Table of shear modulus and effective hole mass for crystals of three elements

Below are the calculated shear modulus and effective hole mass of 6 crystals of three elements. All values come from r2SCAN+rVV10 calculations in VASP 6.6.1.

| crystal | structure | shear modulus (GPa) | hole mass (mₑ) |
|---|---|---|---|
| B2PN | P-6m2 | 46.61 | 0.1 |
| Ca3BiN | Pm-3m | 54.07 | 0.2 |
| W3MoO8 | P-6m2 | 67.81 | 0.5 |
| LaHS | P4/nmm | 44.32 | 0.5 |
| CdH2O2 | P-3m1 | 27.24 | 1.1 |
| ZrGeO4 | I-4m2 | 58.98 | 4.6 |

For these crystals, the shear modulus and the effective hole mass appear unrelated. The largest effective hole mass belongs to ZrGeO4 (4.6 mₑ). The smallest belongs to B2PN (0.1 mₑ).